Calculated density of states near the Fermi level and work function for films with (110) faces

The table lists 10 films with (110) faces with their density of states near the Fermi level and work function. All values were calculated with PBEsol in Quantum ESPRESSO 7.5.

| crystal | crystal structure | film | DOS within 0.2 eV of the Fermi level (states/eV per atom) | work function (eV) |
|---|---|---|---|---|
| CsRb3(110) | Fm-3m | 12.0 Å | 0.946 | 2.222 |
| La2ScAg3(110) | – | 7 Å, La at the surface | 1.189 | 2.747 |
| NbO(110) | – | 8 Å, Nb at the surface | 0.684 | 3.400 |
| Fe3Ni2(110) | – | 8 Å, Fe at the surface | 1.088 | 4.472 |
| W5Mo2(110) | C2/m | 4.3 Å | 1.030 | 4.603 |
| WMoSi4(110) | – | 9 Å, Mo at the surface | 0.467 | 4.339 |
| NiO(110) | rock salt | 5.8 Å | 0.831 | 4.796 |
| NbC(110) | rock salt | 9.4 Å | 0.417 | 3.913 |
| Pd(110) | fcc | 11.0 Å | 2.201 | 4.863 |
| NiPtSi2(110) | – | 9 Å, Ni at the surface | 0.213 | 4.916 |

The work function says little about the density of states near the Fermi level here. The two do not follow each other in any clear way. With 4.863 eV and 4.916 eV, Pd(110) and NiPtSi2(110) are nearly level in work function. In density of states near the Fermi level they differ clearly: 2.201 states/eV per atom against 0.213 states/eV per atom.

The largest work function belongs to NiPtSi2(110), with 4.916 eV. The smallest work function belongs to CsRb3(110), with 2.222 eV. The mean work function is 4.728 eV for the 3 crystals that contain nickel, and 3.727 eV for the rest.